The table lists the maximum atomic spin moment and density of states near the Fermi level of 10 films that contain aluminium, calculated with LDA in FLEUR. The crystal structures had been relaxed with PBEsol before these calculations.

| crystal | crystal structure | film | max. spin moment of an atom (μB) | DOS within 0.2 eV of the Fermi level (states/eV per atom) |
|---|---|---|---|---|
| HfTi6Al(0001) | – | 9 Å, Al at the surface | 0.1 | 1.63 |
| AlCo2Ru(110) | – | 8 Å, Ru at the surface | 1.0 | 1.34 |
| AlFe(110) | CsCl type | 6.0 Å | 1.5 | 1.31 |
| AlCo2Pt(100) | I4/mmm | 9.1 Å | 1.3 | 1.27 |
| AlCoAgIr(110) | – | 8 Å, Ag at the surface | 1.2 | 1.08 |
| MnAl2Fe(110) | P4/mmm | 8.1 Å | 2.6 | 1.00 |
| MnAlGe(001) | P4/nmm | 11.7 Å | 1.8 | 0.71 |
| Al5Fe2Ni7(110) | – | 14 Å, Fe at the surface | 2.9 | 0.71 |
| MnAlNi2(110) | – | 8 Å, Mn at the surface | 3.4 | 0.65 |
| MnAl2Pt3(110) | – | 13 Å, Mn at the surface | 3.9 | 0.51 |

The maximum atomic spin moment ranged from 0.1 μB for HfTi6Al(0001) to 3.9 μB for MnAl2Pt3(110). A higher density of states near the Fermi level was, as a rule, accompanied by a smaller maximum atomic spin moment. One deviation concerned AlFe(110) and AlCoAgIr(110). Although AlFe(110) had the higher density of states near the Fermi level, with 1.31 states/eV per atom against 1.08 states/eV per atom, its maximum atomic spin moment (1.5 μB) was larger than that of AlCoAgIr(110) (1.2 μB). Grouping the crystals showed a mean maximum atomic spin moment of 2.9 μB for the 4 that contain manganese, against 1.3 μB for all others.